The table lists the volume per atom, elastic constant C13 and elastic constant C11 of 12 crystals of space group I4/mmm, calculated with CHGNet 0.3.0 in the chgnet package.

| crystal | volume per atom (Å³) | C13 (GPa) | C11 (GPa) |
|---|---|---|---|
| Ge | 24.877 | 67.3 | 58 |
| MnIn2F4 | 17.674 | 39.7 | 63 |
| Ba2Fe2Se2OF2 | 20.074 | 38.3 | 80 |
| Ba2Fe2H2Se2O | 19.371 | 38.1 | 95 |
| ZrAu2 | 19.369 | 113.8 | 112 |
| K2La2V3O10 | 13.324 | 50.1 | 140 |
| Bi2SO2 | 18.172 | 68.3 | 145 |
| Ba2SnO4 | 17.094 | 65.6 | 156 |
| Ba2TiO4 | 15.861 | 59.5 | 162 |
| La2CoO4 | 14.619 | 66.4 | 167 |
| Ba2ZrO4 | 17.573 | 63.8 | 192 |
| Ba2HfO4 | 17.158 | 67.5 | 193 |

Of the crystals in the table, Ge has the largest volume per atom (24.877 Å³) and K2La2V3O10 has the smallest volume per atom (13.324 Å³). Crystals with a higher elastic constant C11 tend to have a smaller volume per atom, though not without exception. Not every pair follows the tendency. Ba2ZrO4 has the higher elastic constant C11 (192 GPa, compared with 140 GPa for K2La2V3O10), yet its volume per atom is larger (17.573 Å³, compared with 13.324 Å³). Averaged over the 9 crystals that contain oxygen, the volume per atom comes to 17.027 Å³, compared with 20.640 Å³ for the rest. Along the series Ba2TiO4 15.861 Å³, Ba2ZrO4 17.573 Å³, Ba2HfO4 17.158 Å³, where one element moves down its group, the volume per atom does not change in one direction throughout.